### Crystals that contain iridium: calculated Fermi velocity and density of states near the Fermi level

Using FLEUR, I obtained the Fermi velocity and density of states near the Fermi level of 11 crystals that contain iridium at the revPBE level. These calculated values are listed in the table. The structures used here had been relaxed with PBEsol in advance. Unlike the other columns, the mean atomic mass is not a result of the calculations but is fixed by the formula.

```
crystal,structure,mean atomic mass (u),mean Fermi velocity (×10⁵ m/s),DOS within 0.2 eV of the Fermi level (states/eV per atom)
PtIrW2,Pmm2,188.7,5.545,0.473
VIr3,Cu3Au type,156.9,4.701,0.550
CuPtIr,P3m1,150.3,3.388,1.289
AgIr,Cmmm,150.0,3.912,1.026
PtIrSi,half-Heusler,138.5,10.570,0.292
NiPtIrRu,Pmmm,136.8,2.966,1.598
TiAgIr2,P4/mmm,135.0,3.105,0.777
CoIrRuW,Pmmm,134.0,4.751,0.514
FeCoPdIr,Pmmm,103.4,3.122,1.085
Al2RhIr,P4/mmm,87.3,4.534,0.294
AlFe2Ir,P4/mmm,82.7,2.460,0.908
```

The Fermi velocity ranges from 2.460 ×10⁵ m/s for AlFe2Ir to 10.570 ×10⁵ m/s for PtIrSi. Crystals with a higher density of states near the Fermi level tend to have a lower Fermi velocity, although the trend is not strict. The trend breaks down for CuPtIr relative to AlFe2Ir. Its density of states near the Fermi level is higher, at 1.289 states/eV per atom against 0.908 states/eV per atom, but its Fermi velocity is higher, at 3.388 ×10⁵ m/s against 2.460 ×10⁵ m/s. I also find the opposite behaviour for AgIr and TiAgIr2, where the higher density of states near the Fermi level belongs to AgIr (1.026 states/eV per atom, compared with 0.777 states/eV per atom for TiAgIr2) but the Fermi velocity of AgIr, 3.912 ×10⁵ m/s, is higher than the 3.105 ×10⁵ m/s obtained for TiAgIr2. With densities of states near the Fermi level of 0.292 states/eV per atom and 0.294 states/eV per atom, PtIrSi and Al2RhIr are almost alike in this respect. Their Fermi velocities, however, are distinctly different: 10.570 ×10⁵ m/s and 4.534 ×10⁵ m/s.